The following entries cover 9 crystals that contain tungsten. Their maximum atomic spin moments are calculated values, obtained with PBEsol in FLEUR MaX-R8.1. The crystal structures had previously been relaxed with r2SCAN. The mean atomic mass requires no calculation beyond the formula itself.

```
crystal,structure,max. spin moment of an atom (μB),mean atomic mass (u)
CoPdPtW,Pmmm,0.00,136.07
Co4W,I4/m,1.07,83.91
Al2FeCo4W,R-3m,2.82,66.17
TiAl3Co3W,R-3m,0.44,61.18
Sr2NiWO6,Fm-3m,1.61,51.38
MnWO4,P2/c,4.24,50.46
TiAl10W,P312,0.32,41.79
V3WO8,C2/m,1.38,38.72
Ti3WO8,C2/m,0.11,37.95
```

No consistent connection between the maximum atomic spin moment and the mean atomic mass can be seen among these crystals.